## Calculated effective electron mass and volume per atom of crystals that contain titanium

For 6 crystals that contain titanium, effective electron mass and volume per atom were calculated with PBEsol using SIESTA. The results are given below.

```json
[
  {"crystal": "Ba2SrHf2TiO9", "structure": "Cmmm", "electron mass (mₑ)": 0.7, "volume per atom (Å³)": 13.5},
  {"crystal": "TiZnF6", "structure": "R-3", "electron mass (mₑ)": 3.8, "volume per atom (Å³)": 12.4},
  {"crystal": "CdTiO3", "structure": "R-3", "electron mass (mₑ)": 2.0, "volume per atom (Å³)": 11.8},
  {"crystal": "Ti2Si3C5", "structure": "R3m", "electron mass (mₑ)": 1.0, "volume per atom (Å³)": 11.4},
  {"crystal": "Ti3GeO8", "structure": "P2/m", "electron mass (mₑ)": 0.7, "volume per atom (Å³)": 10.2},
  {"crystal": "TiO2", "structure": "P2_1/c", "electron mass (mₑ)": 1.7, "volume per atom (Å³)": 9.6}
]
```

The volume per atom ranges from 9.6 Å³ for TiO2 to 13.5 Å³ for Ba2SrHf2TiO9. No clear relation between effective electron mass and volume per atom is seen in this table.